Crystals that contain caesium: minimum direct gap and formation energy

The minimum direct gap and formation energy of 10 crystals that contain caesium were computed with vdW-DF-C09 in SIESTA 5.4.2. The table collects the results.

| crystal | minimum direct gap (eV) | formation energy (eV/atom) |
|---|---|---|
| CsKZnSe2 (P-4m2) | 1.0 | -0.6698 |
| CsKCdSe2 (P-4m2) | 1.1 | -0.7577 |
| CsKMgSe2 (P-4m2) | 1.8 | -1.0060 |
| CsScSe2 (R-3m) | 2.0 | -1.8113 |
| Cs2HgTe (Heusler) | 2.2 | -0.9062 |
| CsLaSe2 (R-3m) | 2.3 | -1.9575 |
| CsYSe2 (R-3m) | 2.5 | -1.9647 |
| Cs2IF (P4/mbm) | 3.4 | -2.4589 |
| CsCl (rock salt) | 5.1 | -2.3984 |
| Cs2ClF (P4/mbm) | 5.2 | -2.6621 |

The minimum direct gap tends to fall as the formation energy rises. For Cs2HgTe and CsKMgSe2 the order is not as expected. Cs2HgTe has a higher formation energy (-0.9062 eV/atom against -1.0060 eV/atom) and a larger minimum direct gap (2.2 eV against 1.8 eV).

The formation energy is highest for CsKZnSe2 and lowest for Cs2ClF. Crystals that contain potassium (3 of them) have a mean formation energy of -0.8112 eV/atom, compared with -2.0227 eV/atom for the others. Going down the group, the formation energy changes without a consistent direction: CsScSe2 -1.8113 eV/atom, CsYSe2 -1.9647 eV/atom, CsLaSe2 -1.9575 eV/atom.